Maximum gap near the Fermi level, substitution energy, distance to the site's neighbours and change in volume per atom of point defects in crystals that contain lithium

This table covers maximum gap near the Fermi level, substitution energy, distance to the site's neighbours and change in volume per atom for 11 point defects in crystals that contain lithium. The numbers come from calculations. They were run in VASP with PBEsol.

```
crystal	crystal structure	defect	max. gap near the Fermi level (eV)	substitution energy (eV)	mean distance to neighbours (Å)	change in volume (%)
Li2ZnCdF6	R3	Pb-doped, cell of 40 atoms	3.4	4.548	2.340	7.976
LiAlO2	R-3m	Pb-doped, +1% biaxial strain in the (0001) plane, cell of 52 atoms	3.1	9.240	2.215	1.589
LiNbO2	P6_3/mmc	Na-doped, cell of 32 atoms	1.7	1.013	2.202	2.227
LiF	wurtzite	S-doped, cell of 36 atoms	4.7	6.493	2.336	4.915
Li3NbS4	P-43m	Cu-doped, cell of 32 atoms	2.2	1.381	2.327	-2.979
Na2LiSbO4	P-6m2	Zn-doped, −1% biaxial strain in the (0001) plane, cell of 32 atoms	0.2	-0.449	1.970	2.143
LiBeAs	P4/nmm	P-doped, cell of 24 atoms	0.9	-0.281	2.230	-1.266
LiRuN	P6_3mc	Os-doped, +1.6% biaxial strain in the (0001) plane, cell of 24 atoms	0.3	0.694	1.898	0.221
CaLiSb	P4/nmm	Bi-doped, +1% biaxial strain in the (001) plane, cell of 24 atoms	0.7	0.354	3.086	0.488
Li2SiO3	Cmc2_1	Ge-doped, cell of 36 atoms	4.7	3.454	1.766	1.364
LiTa2AgO6	R3	W-doped, cell of 40 atoms	1.5	3.214	1.947	-0.091
```

Pb-doped LiAlO2 has the highest substitution energy in the table, at 9.240 eV. Zn-doped Na2LiSbO4 has the lowest, at -0.449 eV. The maximum gap near the Fermi level tends to follow the substitution energy. Crystals whose substitution energy is higher mostly have a maximum gap near the Fermi level that is larger. Pb-doped LiAlO2 and Ge-doped Li2SiO3 break this trend. Pb-doped LiAlO2 has the higher substitution energy of the two, 9.240 eV against 3.454 eV. Yet its maximum gap near the Fermi level is smaller: 3.1 eV against 4.7 eV.